## Effective electron mass and layer spacing of sheets that contain oxygen

Here we have 8 sheets that contain oxygen, and the table gives their effective electron mass and layer spacing as we calculate them with r2SCAN+D3(BJ) in VASP.

```
crystal      form  electron mass (mₑ)  layer spacing (Å)
PtO2     2 layers                 1.1               4.14
ScHO2    2 layers                 0.9               6.47
MgH2O2   2 layers                 0.8               4.60
CaH2O2   3 layers                 0.8               4.78
CdH2O2   2 layers                 0.4               4.60
PbO      3 layers                 0.3               5.97
Ge2CO2   2 layers                 0.3               6.10
SnO2     5 layers                 0.3               4.41
```

ScHO2 has the largest layer spacing in the table, 6.47 Å, and PtO2 has the smallest, 4.14 Å. Layer spacing goes up and down with no clear relation to effective electron mass in these crystals.